### Germanium-doped crystals: change in volume per atom and density of states near the Fermi level

The table lists the change in volume per atom and density of states near the Fermi level of 10 germanium-doped crystals. All values were calculated with PBEsol in GPAW.

| crystal | crystal structure | defect | change in volume (%) | DOS within 0.4 eV of the Fermi level (states/eV per atom) |
|---|---|---|---|---|
| TiTa3Al2C2 | P3m1 | Ge-doped, cell of 32 atoms | 3.62 | 0.4 |
| PdPtSi | I-4m2 | Ge-doped, cell of 24 atoms | 0.85 | 0.4 |
| Si7C | P-43m | Ge-doped, cell of 32 atoms | 0.54 | 0.1 |
| Y5Si3 | P6_3/mcm | Ge-doped, cell of 32 atoms | 0.17 | 0.7 |
| LiAl2Rh | Heusler | Ge-doped, cell of 32 atoms | -0.05 | 0.4 |
| Be4GaRe | F-43m | Ge-doped, cell of 48 atoms | -0.10 | 0.4 |
| Ti2NbAl12Mo | Pmmm | Ge-doped, cell of 32 atoms | -0.17 | 0.3 |
| TaNbAl6 | C2/m | Ge-doped, cell of 24 atoms | -0.21 | 0.2 |
| Zr3Ga2 | P4/mbm | Ge-doped, cell of 30 atoms | -0.26 | 1.0 |
| Li2Ga | Cmcm | Ge-doped, cell of 36 atoms | -0.48 | 0.2 |

Of all entries, Ge-doped Zr3Ga2 shows the highest density of states near the Fermi level (1.0 states/eV per atom). The lowest density of states near the Fermi level belongs to Ge-doped Si7C (0.1 states/eV per atom). These data show no clear trend of change in volume per atom with density of states near the Fermi level.